**Crystals of three elements: calculated band gap, width of the top valence band, volume per atom and density**

The table below lists the band gap, width of the top valence band, volume per atom and density of 12 crystals of three elements, all calculated with PBEsol in the unnamed plane-wave code.

```
crystal          structure  band gap (eV)  top valence band width (eV)  volume per atom (Å³)  density (g/cm³)
HfTiO4            P2_12_12           2.73                          0.7                  11.2             7.21
BaLiF3    cubic perovskite           6.62                          0.5                  12.4             5.39
LiMnO2                C2/m           0.22                          4.2                   9.2             4.26
GaAgSe2       chalcopyrite           0.23                          1.0                  24.3             5.73
Cs2GeF6              Fm-3m           6.33                          0.0                  19.9             4.18
BaPbO3                Imma           0.27                          0.4                  15.7             8.32
CdGa2Se4               I-4           1.37                          0.9                  25.2             5.33
BaPdS2                Cmcm           0.18                          1.0                  24.7             5.17
AgGaS2        chalcopyrite           0.93                          0.9                  21.0             4.79
LiNbO3                 R-3           3.98                          0.3                  11.1             4.44
BaTiO3                P4mm           1.85                          1.2                  12.7             6.12
ZrSeO               P4/nmm           0.42                          2.7                  14.6             7.06
```

The width of the top valence band ranged from 0.0 eV for Cs2GeF6 to 4.2 eV for LiMnO2, so these two crystals had the smallest and the largest width of the top valence band in the set. The width of the top valence band and the band gap mostly ran in opposite directions: crystals with a larger width of the top valence band generally showed a smaller band gap. BaTiO3 did not follow this tendency. Its width of the top valence band was larger than that of BaPbO3 (1.2 eV against 0.4 eV), yet its band gap was larger, at 1.85 eV against 0.27 eV.